The following table contains the basal-plane lattice thermal conductivity at 300 K and lattice parameter a of 8 crystals of space group R3m that contain phosphorus. None of the values are measured. They were obtained from calculations with PBEsol in VASP.

```
crystal,basal-plane lattice thermal conductivity at 300 K (W/(m K)),a (Å)
InSiP,35.5,4.025
GaSiP,56.9,3.832
In5SbAs3P,10.8,4.337
Al2GaInP4,33.6,3.931
AlSiP,68.5,3.849
Ga5SbAsP3,21.6,3.971
Al5As3P2,47.2,3.957
AlGaAsP,42.5,3.933
```

A higher basal-plane lattice thermal conductivity at 300 K usually goes together with a smaller lattice parameter a in this table. The comparison of Al5As3P2 with Al2GaInP4 runs against this pattern. Although Al5As3P2 has a higher basal-plane lattice thermal conductivity at 300 K (47.2 W/(m K) versus 33.6 W/(m K)), its lattice parameter a of 3.957 Å is larger than that of Al2GaInP4 (3.931 Å).